For 9 sheets that contain iodine, ionisation energy, band gap, electron affinity and layer spacing were calculated with PBE+D3(BJ) in GPAW 26.7.0 and are tabulated below.

| crystal | form | ionisation energy (eV) | band gap (eV) | electron affinity (eV) | layer spacing (Å) |
|---|---|---|---|---|---|
| SnPbI6 | 2 layers | 6.1 | 0.72 | 5.33 | 6.598 |
| BiIO | 3 layers | 6.3 | 1.55 | 4.73 | 9.116 |
| HgI2 | 3 layers | 6.0 | 1.37 | 4.62 | 6.224 |
| Cd2I3Cl | 3 layers | 6.3 | 2.02 | 4.27 | 6.788 |
| AsI3 | 3 layers | 6.0 | 1.99 | 4.05 | 6.837 |
| BiSbI6 | 3 layers | 6.1 | 2.18 | 3.94 | 6.871 |
| CdI2 | turned 180°, I over a deeper I | 6.2 | 2.33 | 3.92 | 6.862 |
| PbI2 | turned 180°, I over a deeper I | 6.2 | 2.44 | 3.80 | 7.042 |
| NaGeI3 | 2 layers | 5.9 | 2.61 | 3.33 | 7.066 |

The band gap spans from 0.72 eV for SnPbI6 to 2.61 eV for NaGeI3. Crystals whose band gap is larger tend to have a smaller electron affinity. One case against the tendency is BiIO versus HgI2: band gap 1.55 eV against 1.37 eV, but electron affinity 4.73 eV against 4.62 eV, so the electron affinity of BiIO is larger.